Minimum optical phonon frequency and density of crystals that contain cadmium

The minimum optical phonon frequency and density of 13 crystals that contain cadmium are shown below. They were computed with MACE 0.3.16 at the MACE-MPA-0 level.

```
crystal,min. optical phonon at Γ (cm⁻¹),density (g/cm³)
MgZn2CdTe4 (P3m1),26.03,4.929
Zn2CdTe3 (Cmc2_1),36.96,5.413
Cd3Hg3Te5S (Pmmm),-42.03,7.904
Ga3InCd2O8 (R-3m),101.39,6.433
Zn6CdTe5Se2 (R3m),20.39,5.325
Be4CdAu3 (R3),67.77,11.546
GaCd2CuTe4 (Cm),33.01,5.532
CdSnPb2Se4 (R3m),37.76,7.175
Zn2CdSnO4 (P3m1),17.48,5.957
NaCdSb (Pnma),38.12,5.182
CdCuSnO3 (Pmm2),29.48,5.160
CdCu3O4 (P3m1),33.68,5.954
CdCo2O3 (I-4m2),70.20,5.633
```

Among these crystals, the density is highest for Be4CdAu3 and lowest for MgZn2CdTe4. The values are 11.546 g/cm³ and 4.929 g/cm³. In this table, the density and the minimum optical phonon frequency show no clear relation. An imaginary phonon frequency appears in the table as a negative value. Where one occurs, the structure is not stable in its present form.